For 17 crystals of three elements, the mean nearest-neighbour distance and density were calculated in UPET with PET-MAD-S 1.6. The results are tabulated here. The mean atomic mass requires no calculation beyond the formula.

| crystal | structure | mean atomic mass (u) | mean nearest-neighbour distance (Å) | density (g/cm³) |
|---|---|---|---|---|
| ZnNiCu2 | P4/mmm | 62.8 | 2.50 | 9.06 |
| KZnSb | P-6m2 | 75.4 | 2.98 | 4.01 |
| CaZrF6 | Fm-3m | 30.7 | 2.05 | 2.62 |
| ScGaN2 | Pmc2_1 | 35.7 | 1.98 | 4.63 |
| KSbS2 | C2/c | 56.2 | 2.63 | 3.13 |
| HfNbN2 | P4/mmm | 74.9 | 2.24 | 11.08 |
| Ni3PtSi4 | Pmc2_1 | 60.4 | 2.29 | 7.87 |
| ZnHg4Se5 | I-4m2 | 126.3 | 2.62 | 7.43 |
| Zr5SiN8 | R-3m | 42.6 | 2.05 | 5.57 |
| Ga3AsP2 | P3m1 | 57.7 | 2.37 | 4.55 |
| RbZnBi | P4/nmm | 119.9 | 3.14 | 6.01 |
| Mg2PtSn | P6_3/mmc | 90.6 | 2.71 | 7.71 |
| CsCuO2 | Cmcm | 57.1 | 2.10 | 4.36 |
| Zn4Te3Se | R3m | 90.4 | 2.57 | 5.55 |
| Hg3Te2Se | P3m1 | 156.0 | 2.76 | 7.70 |
| Ta4C3N | Fmm2 | 96.7 | 2.24 | 14.21 |
| SrZn2P2 | P-3m1 | 56.1 | 2.58 | 4.54 |

Of all entries, RbZnBi shows the largest mean nearest-neighbour distance (3.14 Å) and ScGaN2 the smallest mean nearest-neighbour distance (1.98 Å). Where the mean atomic mass is higher, the mean nearest-neighbour distance is usually larger too. Ta4C3N runs against this: its mean atomic mass is higher than that of KSbS2 (96.7 u against 56.2 u), yet its mean nearest-neighbour distance is smaller (2.24 Å against 2.63 Å). CsCuO2 and SrZn2P2 have nearly the same mean atomic mass (57.1 u and 56.1 u) but clearly different mean nearest-neighbour distance (2.10 Å and 2.58 Å).